The table lists the mean nearest-neighbour distance and formation energy of 11 crystals that contain lead, calculated with PBEsol in GPAW. Unlike the other columns, the mean atomic mass is obtained directly from the formula and not from the calculations.

| crystal | structure | mean nearest-neighbour distance (Å) | formation energy (eV/atom) | mean atomic mass (u) |
|---|---|---|---|---|
| GeSn2Pb | Pmm2 | 2.736 | 0.14 | 129 |
| Si5Sn2Pb | Cmm2 | 2.481 | 0.22 | 73 |
| CuPbH3 | cubic perovskite | 2.007 | 0.32 | 55 |
| Pb4SeS3 | Pmmm | 2.954 | -0.54 | 125 |
| BaPdPb2O4 | I4/mmm | 2.253 | -1.14 | 90 |
| PdPb2O3 | Immm | 2.182 | -0.77 | 95 |
| PbTe | CsCl type | 3.381 | -0.18 | 167 |
| PbC3O8 | Immm | 1.505 | 0.32 | 31 |
| Nb3Pb | Cu3Au type | 2.973 | 0.13 | 121 |
| SiGe2Pb | Cm | 2.508 | 0.20 | 95 |
| PbO | NiAs type | 2.575 | -0.90 | 112 |

The mean nearest-neighbour distance is largest for PbTe, at 3.381 Å, and smallest for PbC3O8, at 1.505 Å. In general, the mean nearest-neighbour distance is larger where the mean atomic mass is higher. GeSn2Pb departs from this tendency: its mean atomic mass is higher than that of Nb3Pb (129 u against 121 u), yet its mean nearest-neighbour distance is smaller (2.736 Å against 2.973 Å).